We calculate the band gaps of 14 crystals of space group P-3m1 that contain oxygen with PBE0, using VASP, and collect the results in the table below. Before these calculations, we relax the crystal structures with PBE. Unlike the other columns, the mean atomic mass results from the formula alone.

| crystal | mean atomic mass (u) | band gap (eV) |
|---|---|---|
| Y2O3 | 45.2 | 6.47 |
| ZrSiO4 | 30.6 | 6.22 |
| Gd2O3 | 72.5 | 6.20 |
| HfSiO4 | 45.1 | 6.00 |
| LaYO3 | 55.2 | 5.91 |
| LaScAl2O6 | 33.4 | 5.83 |
| TiSiO4 | 23.3 | 5.50 |
| K3NaCr2O8 | 26.6 | 5.02 |
| Ba3Nb2ZnO9 | 53.8 | 4.99 |
| Ba3MgNb2O9 | 51.1 | 4.91 |
| K3Cr2AgO8 | 32.7 | 4.34 |
| ScAlCu2O4 | 32.9 | 4.07 |
| RbLi3O2 | 23.0 | 3.88 |
| RbAu3O2 | 118.1 | 3.61 |

The band gap does not follow the mean atomic mass in any clear way across these crystals.

Calculations of this kind leave open whether each crystal can actually be made, and some of the crystals exist only on paper.